The table lists effective hole mass and effective electron mass for 11 crystals that contain zinc. All values were calculated with PBEsol in VASP.

```
crystal	structure	hole mass (mₑ)	electron mass (mₑ)
Zn3CdTe4	P-43m	0.175	0.1
Zn2HgSeS2	P3m1	0.185	0.1
ZnCd2HgS4	Pc	0.218	0.1
MgZn3Te4	I-42m	0.229	0.1
Zn6Te5S	P31m	0.238	0.1
CaZnHgTe3	P3m1	0.279	0.1
Zn3CdSe2S2	Pm	0.295	0.1
ZnAl2Se4	I-4	0.394	0.2
Zn2GaCuS4	I-42m	0.407	0.2
ZnS	P6_3/mmc	0.467	0.2
ZnCu2SiS4	I-4	0.904	0.2
```

ZnCu2SiS4 has the largest effective hole mass in the table, at 0.904 mₑ. Zn3CdTe4 has the smallest, at 0.175 mₑ. Crystals with a larger effective electron mass mostly have a larger effective hole mass as well. Of the crystals listed, 4 contain tellurium. Their mean effective hole mass is 0.230 mₑ, against 0.410 mₑ for the others.